# Ionisation energy, electron affinity and maximum atomic spin moment of films that contain chromium

Here we give the ionisation energy, electron affinity and maximum atomic spin moment of 10 films that contain chromium. The values come from PBE calculations in VASP.

```
crystal,crystal structure,film,ionisation energy (eV),electron affinity (eV),max. spin moment of an atom (μB)
CrCuAsBr(11-20),R3m,3.7 Å,5.1,5.08,3.2
NaCr2AgSe4(11-20),–,"8 Å, Ag at the surface",4.9,4.82,3.0
NaCr2HgSe4(11-20),–,"8 Å, Hg at the surface",5.1,4.95,3.0
NaCrSeS(11-20),R3m,7.4 Å,4.1,4.00,3.0
CrAuS2(11-20),R-3m,7.1 Å,5.2,4.89,3.0
CrAgS2(11-20),R3m,7.1 Å,4.9,4.82,2.9
NbCrO4(110),I4_1md,4.7 Å,5.9,5.04,2.7
YCrO3(100),Pnma,8.4 Å,4.1,3.55,2.7
CrS2(110),I-42d,5.4 Å,5.7,5.72,2.6
VCrO4(110),I4_1md,9.1 Å,6.1,5.99,2.6
```

In most cases, a crystal with a higher ionisation energy also has a larger electron affinity. This is a tendency, not a law. Among the departures from this tendency is CrAuS2(11-20). Its ionisation energy of 5.2 eV exceeds the 5.1 eV of CrCuAsBr(11-20), whereas its electron affinity (4.89 eV) is smaller than the 5.08 eV found for CrCuAsBr(11-20). The ionisation energy averages 4.7 eV over the 3 crystals that contain selenium. Over the other crystals it averages 5.3 eV.